## Table of maximum atomic spin moment and work function for films with (001) faces

Below are 8 films with (001) faces. For each, the maximum atomic spin moment and work function were calculated with LDA, using CP2K 2026.2. Each structure had first been relaxed with a different method, PBEsol.

| crystal | crystal structure | film | max. spin moment of an atom (μB) | work function (eV) |
|---|---|---|---|---|
| Ni(001) | fcc | 3.5 Å | 0.7 | 5.16 |
| CoCu2(001) | I4/mmm | 11.0 Å | 1.6 | 4.96 |
| FeB(001) | Pnma | 7.9 Å | 2.0 | 4.92 |
| Ga3Fe(001) | P4_2/mnm | 16.2 Å | 1.4 | 4.68 |
| Fe4B3(001) | C2/c | 3.7 Å | 2.4 | 4.60 |
| Fe2Co(001) | Fmmm | 5.9 Å | 2.8 | 4.59 |
| FeCo2(001) | I4/mmm | 5.3 Å | 2.6 | 4.45 |
| Fe(001) | bcc | 4.3 Å | 3.1 | 3.40 |

The maximum atomic spin moment spans a range from 0.7 μB for Ni(001) to 3.1 μB for Fe(001). Crystals with a larger maximum atomic spin moment tend to have a smaller work function. The rule is not strict. Not every pair follows this. CoCu2(001) has a maximum atomic spin moment of 1.6 μB, and Ga3Fe(001) one of 1.4 μB. The work function of CoCu2(001) is larger, however, at 4.96 eV compared with 4.68 eV.